This entry collects the effective electron mass, lattice parameter a and band gap of 6 crystals of space group P2 that contain oxygen. All values come from r2SCAN calculations run in the unnamed code.

```
crystal    electron mass (mₑ)  a (Å)  band gap (eV)
HfSiSn2O8                 0.3   4.63            3.2
SiGeSn2O8                 0.3   4.51            2.9
TaNbIn2O8                 1.3   4.85            3.9
LuTa2InO8                 1.9   4.93            4.2
MgMnW2O8                  1.9   4.73            1.6
Si3SnO8                   0.4   4.26            4.7
```

Taking only the 3 crystals that contain silicon, the effective electron mass averages 0.3 mₑ, whereas the others average 1.7 mₑ. The effective electron mass and the lattice parameter a move largely in step, and a larger lattice parameter a is found mostly among the crystals whose effective electron mass is larger. Not every pair follows it, however. For Si3SnO8 the effective electron mass is 0.4 mₑ and for HfSiSn2O8 it is 0.3 mₑ, so Si3SnO8 has the larger effective electron mass, but its lattice parameter a of 4.26 Å is smaller than the 4.63 Å found for HfSiSn2O8.